## Table of formation energy, density, volume per atom and Fermi velocity for crystals that contain lanthanum

The table below lists the formation energy, density, volume per atom and Fermi velocity of 10 crystals that contain lanthanum, all of which I calculated with PBE in the unnamed plane-wave code.

```
crystal    structure  formation energy (eV/atom)  density (g/cm³)  volume per atom (Å³)  mean Fermi velocity (×10⁵ m/s)
La3In     Cu3Au type                      -0.302            6.740                 32.74                           2.812
LaC2          I4/mmm                      -0.253            5.271                 17.11                           7.050
LaZnGaPt         R3m                      -0.716            8.904                 21.87                           3.944
LaPd3     Cu3Au type                      -0.794           10.048                 18.93                           7.438
LaErAsP          R3m                      -1.507            6.552                 26.11                           1.220
LaZnPt2       P4/mmm                      -0.703           12.568                 19.64                           6.175
LaMg       CsCl type                      -0.120            4.342                 31.21                           3.425
La3Tl     Cu3Au type                      -0.240            7.851                 32.84                           2.751
LaI        NiAs type                      -1.177            6.637                 33.25                           3.492
LaY             P3m1                       0.009            5.445                 34.74                           2.221
```

No crystal here exceeds the Fermi velocity of LaPd3, which is 7.438 ×10⁵ m/s, and none falls below that of LaErAsP, which is 1.220 ×10⁵ m/s. I see a general tendency for the volume per atom to be smaller in crystals whose Fermi velocity is higher. The tendency does not hold for LaI and LaErAsP: with 3.492 ×10⁵ m/s the Fermi velocity of LaI is higher than the 1.220 ×10⁵ m/s of LaErAsP, while the volume per atom of LaI, 33.25 Å³, is larger than that of LaErAsP, 26.11 Å³.